The table lists 8 magnesium vacancies with their outward shift of the neighbours, maximum shift of a host atom and density of states near the Fermi level. All values were calculated with PBEsol in VASP.

<table>
<tr><th>crystal</th><th>crystal structure</th><th>defect</th><th>mean outward shift of neighbours (Å)</th><th>max. shift of a host atom (Å)</th><th>DOS within 0.4 eV of the Fermi level (states/eV per atom)</th></tr>
<tr><td>Y2Mg</td><td>R32</td><td>Mg vacancy, cell of 23 atoms</td><td>0.01</td><td>0.08</td><td>1.33</td></tr>
<tr><td>Mg2GaNi3</td><td>R-3m</td><td>Mg vacancy, cell of 23 atoms</td><td>-0.02</td><td>0.62</td><td>0.60</td></tr>
<tr><td>Y2MgGe2</td><td>P4/mbm</td><td>Mg vacancy, cell of 29 atoms</td><td>0.01</td><td>0.05</td><td>0.41</td></tr>
<tr><td>Mg3Cu8Pd</td><td>P-4m2</td><td>Mg vacancy (next to 12 Cu, 2 Mg and 2 Pd), cell of 23 atoms</td><td>-0.02</td><td>0.18</td><td>0.35</td></tr>
<tr><td>Mg10InAs</td><td>Amm2</td><td>Mg vacancy (site 3 of 7), cell of 35 atoms</td><td>-0.05</td><td>0.19</td><td>0.39</td></tr>
<tr><td>Mg5In</td><td>P-62m</td><td>Mg vacancy (next to 3 In and 9 Mg), cell of 35 atoms</td><td>-0.04</td><td>0.09</td><td>0.37</td></tr>
<tr><td>SrCa3Mg8</td><td>P3m1</td><td>Mg vacancy (site 4 of 4), cell of 35 atoms</td><td>-0.01</td><td>0.07</td><td>0.71</td></tr>
<tr><td>MgCdAg2</td><td>Heusler</td><td>Mg vacancy, cell of 31 atoms</td><td>-0.09</td><td>0.09</td><td>0.29</td></tr>
</table>

Here outward shift of the neighbours and density of states near the Fermi level mostly rise together. A larger outward shift of the neighbours usually comes with a higher density of states near the Fermi level. The Mg vacancy in Mg3Cu8Pd is an exception. Its outward shift of the neighbours is larger than that of the Mg vacancy in Mg10InAs (-0.02 Å against -0.05 Å). Yet its density of states near the Fermi level is lower: 0.35 states/eV per atom against 0.39 states/eV per atom. The density of states near the Fermi level ranges from 0.29 states/eV per atom for the Mg vacancy in MgCdAg2 to 1.33 states/eV per atom for the Mg vacancy in Y2Mg.